## Calculated Fermi velocity and density of crystals that contain mercury

The table lists the Fermi velocity and density of 9 crystals that contain mercury, calculated with vdW-DF-cx in SIESTA.

| crystal | mean Fermi velocity (×10⁵ m/s) | density (g/cm³) |
|---|---|---|
| Li3Hg (Fm-3m) | 8.04 | 5.49 |
| HgSnS2 (P4mm) | 7.18 | 6.61 |
| HgSnTeSe (P4/mmm) | 6.68 | 8.04 |
| HgZnTe2 (R-3m) | 6.04 | 8.44 |
| HgPbTe2 (R-3m) | 6.05 | 8.94 |
| YHg (CsCl type) | 3.08 | 9.93 |
| LaHg (CsCl type) | 3.72 | 9.98 |
| HgBi3 (I4/mmm) | 10.20 | 11.90 |
| AuHgPd2 (Heusler) | 7.95 | 15.23 |

At 15.23 g/cm³, the density of AuHgPd2 is the highest in the set. That of Li3Hg, 5.49 g/cm³, is the lowest. Sorting by the density does not bring the Fermi velocity into any recognizable order.